## Crystals of space group P2_1/m: computed bulk modulus, Young's modulus and mean nearest-neighbour distance

The bulk modulus, Young's modulus and mean nearest-neighbour distance given below were computed for 17 crystals of space group P2_1/m at the MACE-MPA-0+D3(BJ) level, with MACE 0.3.16 used for all runs.

```
crystal   bulk modulus (GPa)  Young's modulus (GPa)  mean nearest-neighbour distance (Å)
Sb4Te3S3                  24                     18                                2.695
BaCSIN                    28                     28                                2.086
TiVO4                     63                     42                                1.819
AgSO3                     48                     45                                1.694
ThS3                      45                     49                                2.468
CdBiBrO2                  47                     49                                2.302
CdBiClO2                  52                     55                                2.263
Hf2TeSe3                  27                     57                                2.699
CuSO3                     42                     57                                1.631
LaLuS3                    55                     65                                2.721
HfGeO4                    91                    110                                1.867
La2Si2O7                  94                    110                                1.765
Ge2SnN4                  170                    130                                1.867
LuYO3                    160                    142                                2.216
SiGeSnN4                 169                    149                                1.807
Lu2Si2O7                 124                    177                                1.721
ScAlInN3                 223                    315                                2.140
```

The lowest bulk modulus is obtained for Sb4Te3S3 (24 GPa) and the highest bulk modulus for ScAlInN3 (223 GPa). Bulk modulus and Young's modulus follow each other loosely: the crystals with a higher bulk modulus are mostly those with a higher Young's modulus. Exceptions exist, such as TiVO4 compared with Hf2TeSe3. The bulk modulus of TiVO4 (63 GPa) is higher than that of Hf2TeSe3 (27 GPa), but its Young's modulus (42 GPa) is lower than 57 GPa. A mean bulk modulus of 148 GPa is obtained for the 4 crystals that contain nitrogen, compared with 67 GPa for the others.